Below are the density and mean nearest-neighbour distance of 10 crystals that contain lanthanum. All values were calculated with PBE, using VASP 6.6.1. With PBE, calculated volumes tend to be slightly too large. The densities are correspondingly slightly too low.

| crystal | density (g/cm³) | mean nearest-neighbour distance (Å) |
|---|---|---|
| CaLaAl2O6 (Fm-3m) | 5.039 | 2.049 |
| LaYScSbO6 (R3) | 5.427 | 2.207 |
| LaPd5 (P6/mmm) | 9.864 | 2.775 |
| La2MnFeSn2 (P-4m2) | 6.771 | 2.899 |
| La2IrSn4 (Amm2) | 8.221 | 2.898 |
| La2Ni5Cu5 (Amm2) | 8.168 | 2.552 |
| LaFe2P2 (I4/mmm) | 6.526 | 2.392 |
| LaGaHg (P-6m2) | 8.831 | 2.957 |
| LaYSc2O6 (P4/mmm) | 5.183 | 2.182 |
| LaZn2 (cubic Laves) | 6.988 | 2.992 |

Highest value of density: LaPd5, 9.864 g/cm³. Lowest value: CaLaAl2O6, 5.039 g/cm³. In most cases, a crystal whose mean nearest-neighbour distance is larger also has a higher density. Compare LaZn2 with LaPd5: the mean nearest-neighbour distance is 2.992 Å and 2.775 Å, so LaZn2 has the larger mean nearest-neighbour distance. The density of LaZn2 (6.988 g/cm³) is nevertheless lower than that of LaPd5 (9.864 g/cm³).